# A table of band gap, volume per atom and density for crystals of space group P3m1

I ran HSE06 calculations in the unnamed plane-wave code for 9 crystals of space group P3m1, and the table below gives the band gap, volume per atom and density that came out of them. The mean atomic mass in the table is not a result of the calculations but follows directly from the formula.

```
crystal    band gap (eV)  mean atomic mass (u)  volume per atom (Å³)  density (g/cm³)
Si5Ge6Pb             0.0                  65.3                 22.81             4.75
TaNb3CN3             0.0                  64.2                 13.10             8.14
AlBAs2               0.7                  46.9                 18.05             4.32
GaAlSb2              0.9                  85.1                 29.13             4.85
AlInAs2              1.1                  72.9                 25.62             4.72
AlInAsP              1.6                  61.9                 24.22             4.25
GaAlAs2              1.6                  61.6                 22.94             4.46
Mg2ZnCdO4            2.3                  36.3                 12.92             4.67
GaAlP2               2.3                  39.7                 20.47             3.22
```

Take GaAlP2 2.3 eV, GaAlAs2 1.6 eV, GaAlSb2 0.9 eV, where one element moves down its group and the rest stay the same. The band gap goes down at every step. The band gap tends to move opposite to the density, in the sense that crystals whose density is higher mostly have a smaller band gap. Not every pair fits, though. AlInAs2 has a density of 4.72 g/cm³ and AlBAs2 one of 4.32 g/cm³, so AlInAs2 is the one with the higher density, and still its band gap of 1.1 eV is larger than the 0.7 eV of AlBAs2. A further case is Mg2ZnCdO4 set against AlInAsP. Even though the density of Mg2ZnCdO4 (4.67 g/cm³) is higher than that of AlInAsP (4.25 g/cm³), its band gap is larger, at 2.3 eV compared with 1.6 eV for AlInAsP. With a density of 4.75 g/cm³, Si5Ge6Pb is almost level with AlInAs2 at 4.72 g/cm³, but the band gap is 0.0 eV for Si5Ge6Pb and 1.1 eV for AlInAs2.